## Computed elastic constant C13 and Poisson's ratio for crystals of space group P-4m2

The table below lists the elastic constant C13 and Poisson's ratio of 6 crystals of space group P-4m2, which I calculated with PET-OMAD-S in UPET 0.3.1.

| crystal | C13 (GPa) | Poisson's ratio |
|---|---|---|
| LiIn3As2Se2 | 30.9 | 0.3030 |
| Zn4Se3S | 53.0 | 0.3024 |
| AlIn3As4 | 44.3 | 0.2963 |
| AlIn3P4 | 55.6 | 0.2960 |
| AlIn3Sb4 | 35.2 | 0.2876 |
| Al3InSb4 | 36.5 | 0.2702 |

The elastic constant C13 and the Poisson's ratio do not appear to be related in any clear way here. Replacing one element by the elements below it in the same group lowers the elastic constant C13 at every step, as the series AlIn3P4 55.6 GPa, AlIn3As4 44.3 GPa, AlIn3Sb4 35.2 GPa shows.